### Computed band gap and electron affinity for films that contain gallium

For 6 films that contain gallium, the band gap and electron affinity were calculated with WC in SIESTA. The results are given in the following table. The crystal structures used here had previously been relaxed with LDA.

```
crystal          crystal structure                    film  band gap (eV)  electron affinity (eV)
AlGa2P3(11-20)                P3m1                   5.7 Å          0.321                   5.035
GaAs(110)                     Pa-3                   9.7 Å          0.443                   4.185
Ga3B2N5(110)                     –   8 Å, B at the surface          1.280                   4.690
GaInSbAs(11-20)                R3m                   4.3 Å          1.460                   3.530
Al2Ga3N5(110)                    –  8 Å, Al at the surface          1.679                   3.605
GaN(110)                         –  8 Å, Ga at the surface          1.688                   3.952
```

The band gap tends to decrease as the electron affinity increases. Crystals whose electron affinity is larger mostly show a smaller band gap. This does not hold for GaN(110) and GaInSbAs(11-20). The electron affinity is 3.952 eV for GaN(110) and 3.530 eV for GaInSbAs(11-20), whereas the band gap is 1.688 eV for GaN(110) and 1.460 eV for GaInSbAs(11-20), so that the band gap of GaN(110) is larger. Of the crystals in the table, AlGa2P3(11-20) has the largest electron affinity, at 5.035 eV, and GaInSbAs(11-20) has the smallest, at 3.530 eV.